# Maximum shift of a host atom and outward shift of the neighbours of germanium vacancies

The table lists the maximum shift of a host atom and outward shift of the neighbours of 15 germanium vacancies. All values were calculated with PBE in GPAW 26.7.0.

| crystal | crystal structure | defect | max. shift of a host atom (Å) | mean outward shift of neighbours (Å) |
|---|---|---|---|---|
| Ge7Pb | P3m1 | Ge vacancy (site 4 of 7), cell of 31 atoms | 2.16 | −0.6 |
| Si2Ge3Sn | P3m1 | Ge vacancy (next to 4 Si), cell of 23 atoms | 2.07 | −0.6 |
| Ge9Sn | Cm | Ge vacancy (site 7 of 9), cell of 29 atoms | 1.85 | −0.5 |
| Si2Ge5Sn | P3m1 | Ge vacancy (site 2 of 5), cell of 31 atoms | 0.81 | 0.5 |
| Ge2Sn | P-3m1 | Ge vacancy (next to 4 Ge), cell of 23 atoms | 0.64 | −0.4 |
| SiGe4 | C2/m | Ge vacancy (site 4 of 4), cell of 29 atoms | 0.45 | −0.3 |
| Si3GeSn2 | P3m1 | Ge vacancy, cell of 23 atoms | 0.45 | −0.4 |
| Si2Ge | C2/m | Ge vacancy (next to 2 Ge and 2 Si), cell of 23 atoms | 0.41 | −0.2 |
| Si3Ge5 | P3m1 | Ge vacancy (site 3 of 5), cell of 31 atoms | 0.38 | −0.2 |
| SiGe9 | R3m | Ge vacancy (site 6 of 9), cell of 29 atoms | 0.32 | −0.3 |
| Ge2SnN4 | Imma | Ge vacancy (6-fold site), cell of 27 atoms | 0.29 | 0.2 |
| W3Si4Ge2 | Fmm2 | Ge vacancy, cell of 26 atoms | 0.20 | 0.0 |
| Ru4Si3Ge | R3 | Ge vacancy, cell of 31 atoms | 0.13 | −0.1 |
| GeI2 | – | Ge vacancy, sheet, cell of 35 atoms | 0.11 | 0.1 |
| Ge3N4 | I-43d | Ge vacancy, cell of 27 atoms | 0.10 | 0.0 |

A larger maximum shift of a host atom tended to go with a smaller outward shift of the neighbours in this table. Not every pair followed it. The Ge vacancy in Si2Ge5Sn had a larger maximum shift of a host atom than the Ge vacancy in SiGe9 (0.81 Å against 0.32 Å), but an outward shift of the neighbours of 0.5 Å, which was larger than the −0.3 Å of the Ge vacancy in SiGe9.